Below are 7 crystals that contain sulfur. Their Poisson's ratio and formation energy come from calculations with PBEsol in Quantum ESPRESSO 7.5.

```
crystal,structure,Poisson's ratio,formation energy (eV/atom)
AlAgS2,I-42d,0.37,-0.7651
AlInS3,R3c,0.31,-0.8266
Na2MgSeS,I2_12_12_1,0.30,-1.0786
K8SeS3,Pm-3m,0.29,-1.0834
ScInS2,R-3m,0.26,-1.3544
Sc2TeS2,Immm,0.25,-1.7215
Y3ScS4,Pm-3m,0.30,-2.0979
```

- There is a trend in the table. Crystals with a higher Poisson's ratio tend to have a higher formation energy.
- Compare Y3ScS4 with ScInS2. The Poisson's ratio is higher for Y3ScS4 (0.30) than for ScInS2 (0.26). But the formation energy of Y3ScS4 (−2.0979 eV/atom) is lower than that of ScInS2 (−1.3544 eV/atom).
- We split the table into two groups. The 3 crystals that contain scandium have a mean Poisson's ratio of 0.27. The others average 0.32.
- The Poisson's ratio is highest for AlAgS2, at 0.37. It is lowest for Sc2TeS2, at 0.25.